This table holds calculated band gaps for 9 crystals that contain barium. The calculations used optB88-vdW as implemented in CP2K. Structures: relaxed with PBEsol before these calculations. Mean atomic mass is taken from the formula, not from the calculations.

| crystal | mean atomic mass (u) | band gap (eV) |
|---|---|---|
| BaCu2Se2 (I4/mmm) | 84 | 0.3 |
| Ba2Si3Ge (Imm2) | 72 | 0.0 |
| BaMg2As2 (P-3m1) | 67 | 1.3 |
| Ba2ZrTiO6 (Fm-3m) | 51 | 2.3 |
| Ba2SiGe3 (Imm2) | 87 | 0.0 |
| BaCa2As2 (P-3m1) | 73 | 1.4 |
| BaSi2 (I4_1/amd) | 64 | 0.0 |
| Ba2ZnMoO6 (Fm-3m) | 53 | 2.3 |
| Ba3ZrTi2O9 (P4mm) | 50 | 1.8 |

Averaged over the 3 crystals that contain oxygen, the band gap is 2.1 eV. Averaged over the others, it is 0.5 eV. In most cases, the mean atomic mass is lower where the band gap is larger. Compare BaCa2As2 and BaSi2: band gap 1.4 eV against 0.0 eV, mean atomic mass 73 u against 64 u. Despite the larger band gap, BaCa2As2 has the higher mean atomic mass.